This table lists the lattice parameter a and band gap of 13 crystals of space group P31m that contain antimony, calculated with r2SCAN in the unnamed code. The column of mean atomic mass is computed from composition, not from the calculations.

| crystal | mean atomic mass (u) | a (Å) | band gap (eV) |
|---|---|---|---|
| In6Sb3As2P | 102.9 | 7.694 | 0.000 |
| In6Sb3AsP2 | 99.3 | 7.650 | 0.000 |
| B6SbP5 | 28.5 | 5.667 | 1.235 |
| Al3In3SbAs3P2 | 69.5 | 7.197 | 1.203 |
| Ga6Sb3As2P | 80.4 | 7.162 | 0.000 |
| Ga6Sb3AsP2 | 76.7 | 7.115 | 0.000 |
| AlGa3In2Sb6 | 99.7 | 7.665 | 0.000 |
| In6SbAs3P2 | 91.4 | 7.468 | 0.376 |
| Al6Sb3AsP2 | 55.3 | 7.148 | 0.769 |
| B6Sb5P | 58.7 | 6.251 | 0.942 |
| Al5InSb6 | 81.7 | 7.613 | 1.205 |
| In6SbAs2P3 | 87.8 | 7.426 | 0.271 |
| Al2Ga3InSb6 | 92.4 | 7.586 | 0.285 |

Values of the lattice parameter a lie between 5.667 Å, for B6SbP5, and 7.694 Å, for In6Sb3As2P. The lattice parameter a and the mean atomic mass broadly increase together: where the lattice parameter a is larger, the mean atomic mass is usually higher.

The tendency does not hold for Al5InSb6 and In6SbAs3P2. Although the lattice parameter a of Al5InSb6 is larger (7.613 Å compared with 7.468 Å), its mean atomic mass, 81.7 u, is lower than that of In6SbAs3P2, 91.4 u. Separating the 8 crystals that contain indium from the others gives mean values of the lattice parameter a of 7.537 Å and 6.669 Å, respectively. For Al6Sb3AsP2 7.148 Å, Ga6Sb3AsP2 7.115 Å, In6Sb3AsP2 7.650 Å, where one element descends its group, the lattice parameter a follows no single direction.